**Calculated Debye temperature, bulk modulus, shear modulus and lattice parameter a for crystals with the fluorite structure**

Below are Debye temperature, bulk modulus, shear modulus and lattice parameter a for 6 crystals with the fluorite structure. The values come from SevenNet-l3i5 calculations run in SevenNet.

| crystal | elastic Debye temperature (K) | bulk modulus (GPa) | shear modulus (GPa) | a (Å) |
|---|---|---|---|---|
| CeO2 | 431 | 172 | 66.5 | 5.46 |
| NiSi2 | 271 | 155 | 17.2 | 5.44 |
| TiF2 | 466 | 129 | 40.5 | 5.19 |
| ZrO2 | 585 | 232 | 93.4 | 5.15 |
| HfO2 | 484 | 252 | 111.1 | 5.08 |
| CrH2 | 683 | 215 | 69.3 | 4.11 |

Sorting by shear modulus brings out a trend. A higher shear modulus generally means a higher bulk modulus. Against the trend, TiF2 has a higher shear modulus than NiSi2, 40.5 GPa against 17.2 GPa, and a bulk modulus that is lower, 129 GPa against 155 GPa. HfO2 has the highest shear modulus in the table, 111.1 GPa. NiSi2 has the lowest, 17.2 GPa.